# Table: lattice parameter a and density for crystals of space group P-6m2 that contain sulfur

The table lists 8 crystals of space group P-6m2 that contain sulfur. For each, the lattice parameter a and density come from PBE+D3(BJ) calculations run in GPAW.

| crystal | a (Å) | density (g/cm³) |
|---|---|---|
| TiMoSe2S2 | 3.2735 | 5.3 |
| HfReSe2S2 | 3.4244 | 7.9 |
| TaMo3S8 | 3.1889 | 5.7 |
| GaCuSeS | 3.6893 | 4.7 |
| VMo3S8 | 3.1475 | 4.8 |
| NbSnS4 | 3.4402 | 4.7 |
| NbMo3S8 | 3.1861 | 5.0 |
| PtSeS | 3.4834 | 9.1 |

The lattice parameter a is largest for GaCuSeS (3.6893 Å) and smallest for VMo3S8 (3.1475 Å). Across these crystals, the lattice parameter a says little about the density. Averaged over the 4 crystals that contain molybdenum, the lattice parameter a is 3.1990 Å, against 3.5093 Å for the rest.